### On the maximum zone-centre phonon frequency without LO shift, Poisson's ratio and Debye temperature of crystals of two elements

The table below lists the maximum zone-centre phonon frequency without LO shift, Poisson's ratio and Debye temperature of 12 crystals of two elements, all calculated at the PBEsol level with VASP.

| crystal | max. phonon at Γ, no LO shift (cm⁻¹) | Poisson's ratio | elastic Debye temperature (K) |
|---|---|---|---|
| Al3Cu5 (Cmmm) | 351 | 0.31 | 433 |
| Nb3Ir (Pm-3n) | 295 | 0.30 | 397 |
| Re2Si (I4/mmm) | 345 | 0.30 | 434 |
| ScN (P6_3/mmc) | 502 | 0.32 | 616 |
| MoN (WC type) | 508 | 0.29 | 695 |
| Re2W3 (R-3m) | 184 | 0.30 | 377 |
| NaSn (P4/mmm) | 180 | 0.25 | 234 |
| Nb2Mo3 (I4/mmm) | 258 | 0.32 | 416 |
| FeAs4 (C2/c) | 322 | 0.22 | 428 |
| MoB2 (P6_3/mmc) | 770 | 0.20 | 890 |
| SiC (Imm2) | 917 | 0.22 | 977 |
| NaPb3 (Cu3Au type) | 145 | 0.35 | 131 |

No crystal in the table exceeds SiC in maximum zone-centre phonon frequency without LO shift (917 cm⁻¹), and none falls below NaPb3 (145 cm⁻¹). On the whole, crystals with a higher maximum zone-centre phonon frequency without LO shift also have a higher Debye temperature, though the tendency is not without exceptions. Compare Al3Cu5 with Re2Si. With 351 cm⁻¹ against 345 cm⁻¹, Al3Cu5 has a higher maximum zone-centre phonon frequency without LO shift, yet its Debye temperature of 433 K is lower than the 434 K of Re2Si.